Defect formation energy, maximum shift of a host atom and density of states near the Fermi level across point defects in crystals that contain lithium

For 12 point defects in crystals that contain lithium we now have defect formation energy, maximum shift of a host atom and density of states near the Fermi level, calculated at the PBEsol level in GPAW 26.7.0. They are all in the table.

| crystal | crystal structure | defect | defect formation energy (eV) | max. shift of a host atom (Å) | DOS within 0.4 eV of the Fermi level (states/eV per atom) |
|---|---|---|---|---|---|
| LiAl | I4_1/amd | Al-on-Li antisite, −0.75% biaxial strain in the (001) plane, cell of 32 atoms | 0.7 | 0.029 | 0.22 |
| Li3GaIn | R3m | In-on-Ga antisite, cell of 35 atoms | 0.0 | 0.092 | 0.19 |
| Li2AgSn | Heusler | Ag vacancy, cell of 31 atoms | 0.6 | 0.090 | 0.31 |
| Li11Mg | P-6m2 | Mg-on-Li antisite (site 1 of 6), cell of 48 atoms | -0.1 | 0.017 | 0.45 |
| Li4Au2SiSn | R3m | Sn vacancy, cell of 31 atoms | 1.3 | 0.781 | 0.27 |
| Li2GaRh | F-43m | Ga vacancy, cell of 31 atoms | 2.8 | 0.411 | 0.32 |
| LiGaAg2 | Heusler | Ag-on-Li antisite, cell of 32 atoms | 0.9 | 0.053 | 0.29 |
| Li3Ag | Fm-3m | Ag vacancy, cell of 31 atoms | 0.8 | 0.189 | 0.37 |
| Li2InAg | F-43m | Ag-on-Li antisite (next to 4 Ag and 4 Li), cell of 32 atoms | 0.4 | 0.032 | 0.32 |
| Li | R-3m | Li vacancy, +2% biaxial strain in the (111) plane, cell of 35 atoms | 0.6 | 0.078 | 0.47 |
| Li2Si | R-3m | Li interstitial, cell of 25 atoms | -0.4 | 0.144 | 0.20 |
| Li5Tl2 | R-3m | Li vacancy (site 1 of 3), cell of 27 atoms | 0.8 | 0.166 | 0.36 |

The Li vacancy in Li comes out with the highest density of states near the Fermi level, 0.47 states/eV per atom. The lowest density of states near the Fermi level belongs to the In-on-Ga antisite in Li3GaIn, at 0.19 states/eV per atom. There is no obvious pattern linking maximum shift of a host atom to density of states near the Fermi level among these crystals. The defects are neutral, and their energies are for atoms exchanged with the pure elements.